Mean nearest-neighbour distance, density of states near the Fermi level and density of crystals that contain carbon

Each row of the table is one of 20 crystals that contain carbon. The columns give the mean nearest-neighbour distance, density of states near the Fermi level and density. These are results of PBE calculations in VASP.

```
crystal,structure,mean nearest-neighbour distance (Å),DOS within 0.2 eV of the Fermi level (states/eV per atom),density (g/cm³)
TaWC,P3m1,2.152,0.337,15.713
ZnIr2C2,I4/mmm,2.202,0.235,13.017
LaPt2B2C,I4/mmm,1.966,0.375,11.432
VWCN,Pmm2,2.138,0.133,11.173
MgTaOs2C4,P4mm,1.765,0.300,10.940
Hf3TiC4,P4/mmm,2.243,0.143,10.896
HfTiMo2CN3,P3m1,2.189,0.698,9.187
TaNbSiC,R3m,2.326,0.684,9.162
Ni3C,P6_322,1.889,0.662,7.915
Ti3TaC4,Pm-3m,2.188,0.223,7.383
Mn6Ni2CN,P4/mmm,2.074,0.633,6.967
Ba3Hf3Al2C2,P-4m2,2.613,0.540,6.874
Si3Pb4C,P3m1,2.480,0.272,6.857
Cr2C,P-31m,1.952,0.995,6.518
GeSn3C2,I-4m2,2.319,0.125,6.163
ZrVSnC,Pmm2,2.230,0.788,5.960
Li2PtC2,P-3m1,1.822,0.022,5.681
HfSi4Ge4C,R3m,2.274,0.434,4.978
Si5Ge2C3,P3m1,2.103,0.212,3.859
Li2BC2,I4/mmm,1.736,0.285,1.646
```

The mean nearest-neighbour distance ranges from 1.736 Å for Li2BC2 to 2.613 Å for Ba3Hf3Al2C2. In this table the density of states near the Fermi level and the mean nearest-neighbour distance show no clear relation.